### Exciton binding energies of crystals that contain sulfur

Calculated exciton binding energies are tabulated for 9 crystals that contain sulfur. Calculations were done with HSE06+BSE in VASP 6.6.1. A separate HSE06+D3 relaxation preceded these calculations. No calculation was needed for the mean atomic mass, which follows directly from the formula.

```
crystal    structure  mean atomic mass (u)  binding energy of the lowest direct exciton (eV)
HgS             Pnma                 116.3                                              0.37
HfS2       CdI2 type                  80.9                                              0.26
Au2C2SN2O         Pm                  61.8                                              1.20
SnS2       CdI2 type                  60.9                                              0.43
GeS2          P2_1/c                  45.6                                              0.95
CS14            R-3m                  30.7                                              1.80
CS2           rutile                  25.4                                              2.85
CS2             Pa-3                  25.4                                              3.31
H4CSN2       P-42_1m                   9.5                                              2.47
```

Where the exciton binding energy is larger, the mean atomic mass is usually lower. The trend is not followed by CS2 (Pa-3) and H4CSN2. The exciton binding energy of CS2 (Pa-3) is larger (3.31 eV, against 2.47 eV for H4CSN2), while the mean atomic mass of CS2 (Pa-3), at 25.4 u, is higher than the 9.5 u of H4CSN2. The 5 crystals that contain carbon have a mean exciton binding energy of 2.33 eV, the others a mean of 0.50 eV.